### Point defects in crystals that contain tin: defect formation energy, outward shift of the neighbours, gap between filled and empty levels and maximum shift of a host atom

The table lists defect formation energy, outward shift of the neighbours, gap between filled and empty levels and maximum shift of a host atom for 9 point defects in crystals that contain tin, calculated with PBE+D3(BJ) in CP2K 2026.2.

\begin{tabular}{lrrrrrr}
\hline
crystal & crystal structure & defect & defect formation energy (eV) & mean outward shift of neighbours (Å) & gap between filled and empty levels (eV) & max. shift of a host atom (Å) \\
\hline
RbKSn2O3 & R-3m & K-on-Rb antisite, +1\% biaxial strain in the (0001) plane, cell of 28 atoms & -0.10 & -0.035 & 1.06 & 0.0 \\
GeSnO4 & Cmmm & Sn-on-Ge antisite, cell of 24 atoms & 0.30 & 0.106 & 0.82 & 0.1 \\
Si5SnC6 & P3m1 & Si-on-Sn antisite, cell of 48 atoms & -3.79 & -0.196 & 1.28 & 0.2 \\
Si3SnC4 & P-43m & Si-on-C antisite, cell of 32 atoms & 2.87 & 0.246 & 0.89 & 0.3 \\
GeSn2Se6 & C2/m & Se vacancy (next to 1 Ge and 2 Sn), cell of 26 atoms & 0.97 & 0.224 & 0.00 & 0.3 \\
SnSeS & Imma & Sn-on-Se antisite, cell of 24 atoms & 0.75 & 0.017 & 0.00 & 0.5 \\
Sn4Se3S5 & Cm & Se vacancy (site 2 of 2), cell of 23 atoms & 1.51 & 0.054 & 0.00 & 0.6 \\
Sn2Se3S & P3m1 & Se vacancy (site 2 of 3), cell of 23 atoms & 1.25 & 0.025 & 0.04 & 0.6 \\
Si2GeSnO8 & Cmmm & O vacancy (next to 1 Ge and 2 Si), cell of 23 atoms & 4.13 & -0.161 & 2.69 & 0.8 \\
\hline
\end{tabular}

The maximum shift of a host atom ranges from 0.0 Å for the K-on-Rb antisite in RbKSn2O3 to 0.8 Å for the O vacancy in Si2GeSnO8. As a rule, though not without exceptions, the maximum shift of a host atom is larger for crystals whose defect formation energy is higher.

A departure from this pattern is seen for the Si-on-C antisite in Si3SnC4 and the Se vacancy in Sn2Se3S. Their defect formation energies are 2.87 eV and 1.25 eV, so the Si-on-C antisite in Si3SnC4 has the higher defect formation energy, but the maximum shifts of a host atom are 0.3 Å and 0.6 Å, so the maximum shift of a host atom of the Si-on-C antisite in Si3SnC4 is smaller. Among the 3 crystals that contain sulfur, the maximum shift of a host atom averages 0.6 Å. For the remaining crystals, the average is 0.3 Å. Only neutral defects are considered, and their energies are defined for exchange of atoms with the pure elements.